This table covers 9 point defects in crystals that contain nitrogen. Its columns hold the change in volume per atom and distance to the site's neighbours, which we obtain from r2SCAN calculations in VASP.

\begin{tabular}{lrrrr}
\hline
crystal & crystal structure & defect & change in volume (\%) & mean distance to neighbours (Å) \\
\hline
TaNO & P2\_1/c & F-doped, cell of 24 atoms & 0.58 & 2.1871 \\
Sc3InN4 & P2/c & Pb-doped, cell of 32 atoms & 1.81 & 2.4099 \\
Y3Sc2Al2N7 & R3m & C-doped, cell of 42 atoms & 0.62 & 2.2595 \\
Zn3Si2GeN6 & P31m & Al-doped, cell of 36 atoms & 0.31 & 1.9159 \\
Al2Ga3P4N & R3m & 25\% S & 0.88 & 2.4364 \\
Y3Sc2AlN6 & P3m1 & 5.56\% C & 0.64 & 2.4314 \\
ZrHfTiN3 & P3m1 & Pb-doped, cell of 24 atoms & 4.39 & 2.4329 \\
Zn4Si3GeN8 & P-4 & Mg-doped, cell of 32 atoms & 0.38 & 2.0487 \\
AlGa2N3 & P3m1 & 4.17\% C & 0.55 & 1.9573 \\
\hline
\end{tabular}

- Of all entries, Pb-doped ZrHfTiN3 shows the largest change in volume per atom (4.39 %), while Al-doped Zn3Si2GeN6 shows the smallest change in volume per atom (0.31 %).
- Crystals with a larger change in volume per atom mostly have a larger distance to the site's neighbours as well.
- The tendency fails for Pb-doped Sc3InN4 against Al2Ga3P4N with 25% S: the change in volume per atom of Pb-doped Sc3InN4 is larger (1.81 % versus 0.88 %), and still its distance to the site's neighbours is smaller (2.4099 Å versus 2.4364 Å).